### Band gap and mean nearest-neighbour distance in crystals that contain potassium, computed values

For 13 crystals that contain potassium, band gap and mean nearest-neighbour distance were computed using PBEsol in Quantum ESPRESSO 7.5, and the results are collected below.

| crystal | structure | band gap (eV) | mean nearest-neighbour distance (Å) |
|---|---|---|---|
| Rb3KBi8 | P-4m2 | 0.0 | 3.4894 |
| KW | CsCl type | 0.0 | 3.1084 |
| KIn9Co2 | P6/mmm | 0.0 | 2.7630 |
| KGeI3 | cubic perovskite | 0.3 | 3.1595 |
| KNbS2 | P6_3/mmc | 0.8 | 2.6322 |
| KSnP | P6_3mc | 0.9 | 2.8092 |
| KSbS2 | C2/c | 1.3 | 2.6229 |
| K2Na4MnCl8 | I4/mmm | 2.4 | 2.7321 |
| K3LiI4 | Pm-3m | 3.4 | 3.3997 |
| KLaHf2O6 | Pmm2 | 3.6 | 2.1776 |
| K2SiO3 | Cmc2_1 | 3.9 | 1.9664 |
| CsKICl | P4/mmm | 3.9 | 3.4219 |
| KCl | CsCl type | 5.0 | 3.2266 |

The mean nearest-neighbour distance ranges from 1.9664 Å for K2SiO3 to 3.4894 Å for Rb3KBi8. Within this set, the mean nearest-neighbour distance cannot be read off from the band gap. Measured band gaps are usually larger than those from PBEsol.